# The density, band gap and lattice parameter a of crystals of space group Fm-3m that contain chlorine, as calculated

The table below gives the density, band gap and lattice parameter a of 7 crystals of space group Fm-3m that contain chlorine, as calculated with AM05 in VASP 6.6.1.

| crystal | density (g/cm³) | band gap (eV) | a (Å) |
|---|---|---|---|
| Cs2HfCl6 | 3.59 | 4.25 | 10.675 |
| Cs2YAgCl6 | 3.67 | 3.73 | 10.692 |
| Cs2SnCl6 | 3.25 | 2.84 | 10.687 |
| Cs2TiCl6 | 3.01 | 2.27 | 10.507 |
| TiNbCl6 | 2.67 | 0.00 | 9.581 |
| Cs2MoCl6 | 3.29 | 0.00 | 10.507 |
| Cs2WCl6 | 3.86 | 0.00 | 10.449 |

The band gap and the lattice parameter a broadly rise together: the crystals with a larger band gap mostly have a larger lattice parameter a. This does not hold for Cs2HfCl6 and Cs2YAgCl6. The band gap of Cs2HfCl6 is larger (4.25 eV against 3.73 eV), but its lattice parameter a is smaller, at 10.675 Å against 10.692 Å.